Calculated linear thermal expansion coefficient at 300 K and elastic constant C44 of crystals of space group F-43m

For 8 crystals of space group F-43m we collect here the linear thermal expansion coefficient at 300 K and elastic constant C44, obtained from calculations with PET-OMAD-S in UPET.

```
crystal,linear thermal expansion at 300 K (×10⁻⁶/K),C44 (GPa)
Li2InPt,16.37,43
LiMgCdPd,19.09,49
Li2ZnGe,27.03,54
LiZnPtSn,16.46,59
Li2AlPt,14.97,60
Li2GaPt,16.64,60
TiAlAgIr,11.26,79
TiAlCuIr,11.79,96
```

On the whole, the elastic constant C44 is lower in crystals whose linear thermal expansion coefficient at 300 K is larger, although not in every case. Compare Li2ZnGe with Li2InPt. Although Li2ZnGe has the larger linear thermal expansion coefficient at 300 K (27.03 ×10⁻⁶/K versus 16.37 ×10⁻⁶/K), its elastic constant C44 of 54 GPa is higher than that of Li2InPt, which is 43 GPa. Of the crystals in the table, TiAlCuIr has the highest elastic constant C44, at 96 GPa, and Li2InPt the lowest, at 43 GPa.